For this table I ran VASP with TPSS on 15 crystals of space group R3m that contain oxygen and took their band gaps from the output. All structures had been relaxed with PBEsol first, and I used them as they were. Unlike the other columns, the mean atomic mass needs no calculation. The formula determines it.

| crystal | mean atomic mass (u) | band gap (eV) |
|---|---|---|
| AlGaO3 | 28.94 | 3.11 |
| ScBiO3 | 60.39 | 2.91 |
| BaTiO3 | 46.64 | 2.32 |
| K2TaNbO6 | 44.80 | 2.10 |
| ScZnInO4 | 41.31 | 1.93 |
| MgZnO2 | 30.42 | 1.71 |
| Sr3VMnO8 | 38.21 | 1.50 |
| InGaZnO4 | 44.85 | 1.31 |
| MgZn2In2O6 | 43.70 | 1.04 |
| CoHgO2 | 72.88 | 0.00 |
| ZnHgO2 | 74.49 | 0.00 |
| ZrNbPb2O6 | 69.45 | 0.00 |
| TiBiO3 | 60.97 | 0.00 |
| RuBiO3 | 71.61 | 0.00 |
| HfTiCO | 63.59 | 0.00 |

I see a general trend: a larger band gap usually comes with a lower mean atomic mass. ScBiO3 and Sr3VMnO8 don't fit the trend. Although ScBiO3 has the larger band gap (2.91 eV versus 1.50 eV), its mean atomic mass is higher: 60.39 u against 38.21 u.